## Data memo: volume per atom and shear modulus of crystals that contain platinum

The table lists the volume per atom and shear modulus of 14 crystals that contain platinum, calculated with HSE06 in the unnamed plane-wave code.

| crystal | structure | volume per atom (Å³) | shear modulus (GPa) |
|---|---|---|---|
| CoPtF6 | R-3 | 13.011 | 25.6 |
| Al4Ni3Pt | Cmmm | 12.426 | 50.4 |
| PtGe2 | Pnnm | 17.521 | 64.5 |
| TiPtGe | half-Heusler | 17.375 | 72.4 |
| NiPtSi2 | Pmn2_1 | 13.459 | 81.7 |
| TaPt2 | I4/mmm | 16.048 | 85.7 |
| PtRhSi | half-Heusler | 14.620 | 85.8 |
| PtSi2 | Pnnm | 15.748 | 86.6 |
| Ta4NiPt | I422 | 16.503 | 113.3 |
| Ta3Pt | Pm-3n | 17.195 | 116.5 |
| Pt4Mo | I4/m | 14.998 | 116.6 |
| Nb2PtSi2 | Immm | 15.139 | 117.1 |
| VPt2 | Immm | 14.228 | 122.1 |
| Ti2Co3PtIr2 | C2/m | 12.920 | 168.6 |

No clear relation between the volume per atom and the shear modulus is apparent in these data. The volume per atom of CoPtF6, 13.011 Å³, is close to that of Ti2Co3PtIr2, 12.920 Å³. Their shear moduli differ clearly: 25.6 GPa against 168.6 GPa.